This table gives calculated values of the distance to the site's neighbours and change in volume per atom for 13 point defects in crystals that contain tantalum. The calculations used rev-vdW-DF2 as implemented in VASP.

| crystal | crystal structure | defect | mean distance to neighbours (Å) | change in volume (%) |
|---|---|---|---|---|
| TaW3Se8 | P-6m2 | Sb-doped, cell of 36 atoms | 2.762 | 2.77 |
| TaWTe4 | P-6m2 | 25% Sc | 2.864 | 1.74 |
| TaWTeS3 | P3m1 | 8.33% Cl | 2.578 | 0.22 |
| TaWTe3Se | P3m1 | In-doped, cell of 24 atoms | 2.860 | 3.60 |
| HfTaTe4 | P2/m | 12.5% I | 2.965 | 2.19 |
| Ta2Se | P4/nmm | 12.5% Sb | 3.040 | 1.94 |
| Ta3MoSe8 | Cm | 12.5% P | 2.455 | −1.00 |
| TaMo3S8 | P-6m2 | 12.5% N | 2.043 | −4.31 |
| TaMoTe4 | P-6m2 | Fe-doped, cell of 24 atoms | 2.652 | −1.01 |
| TaWSe4 | P-6m2 | 2.78% As, +0.5% biaxial strain in the (0001) plane | 2.560 | −0.79 |
| TaW3Te2S6 | P3m1 | 12.5% Sb | 2.797 | −0.56 |
| TaMoS4 | P-6m2 | 25% As | 2.794 | 0.58 |
| TaWSeS3 | P3m1 | Te-doped, cell of 36 atoms | 2.728 | 0.92 |

The change in volume per atom ranges from −4.31 % for TaMo3S8 with 12.5% N to 3.60 % for In-doped TaWTe3Se. As a rule, the crystals with the larger distance to the site's neighbours are also those whose change in volume per atom is larger. One counterexample is TaWTe4 with 25% Sc, whose distance to the site's neighbours of 2.864 Å is larger than that of Sb-doped TaW3Se8 (2.762 Å), although its change in volume per atom, 1.74 %, is smaller than the 2.77 % of Sb-doped TaW3Se8. Likewise, the change in volume per atom of Ta2Se with 12.5% Sb is smaller than that of In-doped TaWTe3Se (1.94 % and 3.60 %), even though Ta2Se with 12.5% Sb has a larger distance to the site's neighbours (3.040 Å and 2.860 Å). For Sb-doped TaW3Se8 the distance to the site's neighbours is 2.762 Å and for TaW3Te2S6 with 12.5% Sb it is 2.797 Å, almost the same. Their change in volume per atom, at 2.77 % and −0.56 %, is clearly different. A mean change in volume per atom of −1.43 % is found for the 4 crystals that contain molybdenum, against 1.34 % for all other entries.